Calculated surface energy, electron affinity and ionisation energy of 15 films with (11-20) faces are collected in the table. All values were obtained with LDA in Quantum ESPRESSO 7.5.

```json
[
  {"crystal": "GaAgO2(11-20)", "crystal structure": "P3m1", "film": "7.7 Å", "surface energy (J/m²)": 0.096, "electron affinity (eV)": 5.416, "ionisation energy (eV)": 6.221},
  {"crystal": "Cd2TeSe(11-20)", "crystal structure": "P3m1", "film": "6.6 Å", "surface energy (J/m²)": 0.345, "electron affinity (eV)": 4.139, "ionisation energy (eV)": 5.774},
  {"crystal": "Cd5Te4S(11-20)", "crystal structure": "R3m", "film": "6.7 Å", "surface energy (J/m²)": 0.356, "electron affinity (eV)": 4.087, "ionisation energy (eV)": 5.497},
  {"crystal": "Zn2AsBr(11-20)", "crystal structure": "R3m", "film": "6.1 Å", "surface energy (J/m²)": 0.366, "electron affinity (eV)": 4.201, "ionisation energy (eV)": 5.590},
  {"crystal": "Zn2CdSe3(11-20)", "crystal structure": "P3m1", "film": "4.0 Å", "surface energy (J/m²)": 0.392, "electron affinity (eV)": 3.804, "ionisation energy (eV)": 5.917},
  {"crystal": "MgZn3CdS5(11-20)", "crystal structure": "R3m", "film": "3.8 Å", "surface energy (J/m²)": 0.498, "electron affinity (eV)": 3.796, "ionisation energy (eV)": 6.290},
  {"crystal": "MgZnSe2(11-20)", "crystal structure": "R3m", "film": "6.1 Å", "surface energy (J/m²)": 0.559, "electron affinity (eV)": 3.762, "ionisation energy (eV)": 5.969},
  {"crystal": "Ga2In2As3P(11-20)", "crystal structure": "R3m", "film": "10.2 Å", "surface energy (J/m²)": 0.656, "electron affinity (eV)": 4.402, "ionisation energy (eV)": 5.140},
  {"crystal": "AlGa4As3P2(11-20)", "crystal structure": "R3m", "film": "3.9 Å", "surface energy (J/m²)": 0.717, "electron affinity (eV)": 3.964, "ionisation energy (eV)": 5.582},
  {"crystal": "Li2NbBiO6(11-20)", "crystal structure": "R-3", "film": "10.3 Å", "surface energy (J/m²)": 1.245, "electron affinity (eV)": 6.434, "ionisation energy (eV)": 7.458},
  {"crystal": "AlB3As2P2(11-20)", "crystal structure": "R3m", "film": "6.8 Å", "surface energy (J/m²)": 1.263, "electron affinity (eV)": 4.921, "ionisation energy (eV)": 5.439},
  {"crystal": "MgZnO2(11-20)", "crystal structure": "R3m", "film": "8.0 Å", "surface energy (J/m²)": 1.403, "electron affinity (eV)": 3.882, "ionisation energy (eV)": 5.754},
  {"crystal": "LiGaO2(11-20)", "crystal structure": "R-3m", "film": "7.2 Å", "surface energy (J/m²)": 1.909, "electron affinity (eV)": 3.544, "ionisation energy (eV)": 6.083},
  {"crystal": "AlGaO3(11-20)", "crystal structure": "R3c", "film": "9.7 Å", "surface energy (J/m²)": 2.056, "electron affinity (eV)": 4.991, "ionisation energy (eV)": 7.367},
  {"crystal": "YSc2AlN4(11-20)", "crystal structure": "R3m", "film": "6.3 Å", "surface energy (J/m²)": 2.411, "electron affinity (eV)": 2.580, "ionisation energy (eV)": 3.728}
]
```

The electron affinity spans from 2.580 eV for YSc2AlN4(11-20) to 6.434 eV for Li2NbBiO6(11-20). Ordering the crystals by electron affinity does not produce a recognizable trend in the surface energy.